## Calculated elastic constant C11, elastic constant C12, Debye temperature and net spin moment per atom of crystals of two elements

The elastic constant C11, elastic constant C12, Debye temperature and net spin moment per atom of 7 crystals of two elements were computed with r2SCAN in VASP. The table collects the results.

| crystal | structure | C11 (GPa) | C12 (GPa) | elastic Debye temperature (K) | net moment per atom (μB) |
|---|---|---|---|---|---|
| Ni3Au | Cu3Au type | 259.9 | 167.92 | 345 | 0.49 |
| NiPd | P4/mmm | 296.8 | 138.94 | 384 | 0.60 |
| EuB6 | Pm-3m | 456.9 | 9.99 | 726 | 0.98 |
| FePd3 | Cu3Au type | 252.9 | 157.39 | 360 | 1.12 |
| MnAl2 | fluorite | 111.1 | 63.09 | 358 | 1.12 |
| EuO | rock salt | 217.2 | 54.05 | 353 | 3.49 |
| EuSe | rock salt | 123.3 | 10.40 | 239 | 3.50 |

At 3.50 μB, the net spin moment per atom of EuSe is the largest in the set. The net spin moment per atom of Ni3Au is the smallest, at 0.49 μB. Where the elastic constant C11 is higher, the net spin moment per atom is usually smaller. Compare EuB6 and Ni3Au. The elastic constant C11 is 456.9 GPa for EuB6 and 259.9 GPa for Ni3Au. The net spin moment per atom of EuB6, 0.98 μB, is nevertheless larger than that of Ni3Au, 0.49 μB.